Below, the work function and density of states near the Fermi level of 18 films with (10-10) faces are shown. These values were obtained from LDA calculations in SIESTA 5.4.2. Before these calculations, the structures had been relaxed with PBEsol.

| crystal | crystal structure | film | work function (eV) | DOS within 0.2 eV of the Fermi level (states/eV per atom) |
|---|---|---|---|---|
| MgScPtSi(10-10) | P6_3mc | 3.7 Å | 2.216 | 1.07 |
| Mg2PtSi(10-10) | P6_3/mmc | 3.7 Å | 2.819 | 0.43 |
| Zr2HfN3(10-10) | P-3m1 | 8.3 Å | 3.563 | 0.48 |
| Hf2HC(10-10) | R-3m | 4.7 Å | 3.725 | 0.65 |
| HfAl2(10-10) | P6_3/mmc | 13.5 Å | 3.809 | 0.46 |
| Ti2NbN3(10-10) | P-3m1 | 7.8 Å | 3.869 | 0.54 |
| BaTl2(10-10) | P6_3/mmc | 9.1 Å | 3.912 | 1.05 |
| W2Mo(10-10) | CdI2 type | 15.4 Å | 4.115 | 0.60 |
| Ta2NbC3(10-10) | P-3m1 | 8.2 Å | 4.292 | 0.35 |
| TiMoN2(10-10) | P-3m1 | 4.9 Å | 4.301 | 0.53 |
| NiTe(10-10) | NiAs type | 3.4 Å | 4.491 | 0.68 |
| CrTe(10-10) | NiAs type | 7.0 Å | 4.703 | 0.59 |
| Mn3Sb2As(10-10) | – | 10 Å, As at the surface | 4.799 | 0.76 |
| Ge3C(10-10) | P6_3mc | 9.3 Å | 4.917 | 0.31 |
| MnPdTe2(10-10) | P-3m1 | 14.3 Å | 4.998 | 0.54 |
| Co2NiSi6(10-10) | P-3m1 | 9.8 Å | 5.000 | 0.43 |
| NiPd(10-10) | P-3m1 | 4.6 Å | 5.383 | 1.96 |
| NiS(10-10) | NiAs type | 11.8 Å | 5.562 | 0.70 |

Of all entries, the work function of NiS(10-10) is largest (5.562 eV). That of MgScPtSi(10-10) is smallest (2.216 eV). The density of states near the Fermi level and the work function are not related in any clear way here.